Below you'll find the distance to the site's neighbours and change in volume per atom of 13 silver-doped crystals that contain lead. Everything was calculated in VASP 6.6.1 at the PBEsol level.

\begin{tabular}{lrrrr}
\hline
crystal & crystal structure & defect & mean distance to neighbours (Å) & change in volume (\%) \\
\hline
MgGePb2N4 & I-4 & Ag-doped, cell of 32 atoms & 2.24 & 0.84 \\
MgPbSe2 & R-3m & Ag-doped, cell of 28 atoms & 2.81 & -0.56 \\
Li3Pb & Fm-3m & Ag-doped, cell of 32 atoms & 2.83 & -0.99 \\
La4Pb3 & I-43d & Ag-doped, cell of 28 atoms & 3.37 & -1.15 \\
SnPb & R-3m & Ag-doped, cell of 32 atoms & 3.28 & -1.20 \\
ZnPd6Pb & P4/mmm & Ag-doped, cell of 32 atoms & 2.79 & -1.29 \\
SrYPb6 & Fm-3m & Ag-doped, cell of 32 atoms & 3.37 & -1.34 \\
PbTe & rock salt & Ag-doped, cell of 32 atoms & 3.07 & -2.24 \\
Pb2TeSe & R-3m & Ag-doped, cell of 28 atoms & 2.95 & -2.49 \\
SrPb3Se2S2 & R-3m & Ag-doped, cell of 32 atoms & 2.92 & -2.63 \\
CdPbSe2 & R-3m & Ag-doped, cell of 28 atoms & 2.89 & -2.87 \\
Sn2PbS3 & P-3m1 & Ag-doped, cell of 24 atoms & 2.80 & -2.89 \\
MgPb2Te2Se & P3m1 & Ag-doped, cell of 24 atoms & 3.02 & -2.89 \\
\hline
\end{tabular}

Ag-doped ZnPd6Pb and Ag-doped Sn2PbS3 show that matching distance to the site's neighbours doesn't mean matching change in volume per atom: 2.79 Å and 2.80 Å for distance to the site's neighbours, but -1.29 % and -2.89 % for change in volume per atom. As far as this table goes, distance to the site's neighbours and change in volume per atom look unrelated.